Results for crystals of three elements: net spin moment per atom outside the frozen 4f shells and volume per atom

The following 9 crystals of three elements were calculated with PBE in VASP. The table gives their net spin moment per atom outside the frozen 4f shells and volume per atom. The mean atomic mass is not a calculated result but follows directly from the formula.

```
crystal,"net moment per atom, without frozen 4f (μB)",volume per atom (Å³),mean atomic mass (u)
TmFe12C6 (R-3m),0.0,9.40,48
Pr4Mn3B6 (R-3m),0.0,15.49,61
Pr2Al2Co15 (R-3m),1.0,13.29,64
SmFe11Mo (Imm2),1.6,13.11,66
TbGa3Co2 (Cmcm),0.0,15.94,81
Dy3In2Co6 (Im-3m),0.4,17.38,97
PrCrSb3 (Pbcm),0.5,25.42,112
Dy6Co2Sn (Immm),0.0,25.05,135
Tm8In3Co (P6_3mc),0.0,26.15,146
```

The volume per atom mostly increases along with the mean atomic mass, with some exceptions. The tendency does not hold for SmFe11Mo and Pr4Mn3B6. Although SmFe11Mo has a higher mean atomic mass (66 u against 61 u), its volume per atom is smaller (13.11 Å³ against 15.49 Å³). At 26.15 Å³, the volume per atom of Tm8In3Co is the largest in the set. The volume per atom of TmFe12C6, 9.40 Å³, is the smallest.